### A table of maximum shift of a host atom and outward shift of the neighbours for silicon vacancies

Below are 11 silicon vacancies with their maximum shift of a host atom and outward shift of the neighbours, each calculated with PET-OMat-S using UPET 0.3.1.

| crystal | crystal structure | defect | max. shift of a host atom (Å) | mean outward shift of neighbours (Å) |
|---|---|---|---|---|
| CoSi | P2_13 | Si vacancy, cell of 31 atoms | 0.09 | −0.021 |
| ZrCo2Si2 | Fmmm | Si vacancy, −1% biaxial strain in the (110) plane, cell of 24 atoms | 0.15 | −0.118 |
| Si4SnC5 | R3m | Si vacancy (site 2 of 4), cell of 39 atoms | 0.22 | 0.199 |
| TiSi4C5 | R3m | Si vacancy (site 1 of 4), cell of 39 atoms | 0.27 | 0.245 |
| Si3Ge2C | P3m1 | Si vacancy (next to 4 Ge), cell of 23 atoms | 0.36 | −0.303 |
| Mg2SiSnN4 | I-4 | Si vacancy, cell of 39 atoms | 0.40 | 0.399 |
| Si4GeC3 | P6_3mc | Si vacancy (site 1 of 2), cell of 31 atoms | 0.44 | 0.266 |
| HfSiC2 | P3m1 | Si vacancy (site 2 of 3), cell of 35 atoms | 0.45 | 0.403 |
| Si3GePb3C5 | P3m1 | Si vacancy (site 3 of 3), cell of 35 atoms | 0.56 | 0.555 |
| Si3Ge | Cm | Si vacancy (site 6 of 9), cell of 23 atoms | 0.82 | 0.182 |
| SiGe2 | C2/m | Si vacancy (next to 2 Ge and 2 Si), cell of 35 atoms | 2.02 | −0.535 |

Across the table, the outward shift of the neighbours does not follow the maximum shift of a host atom in any obvious way.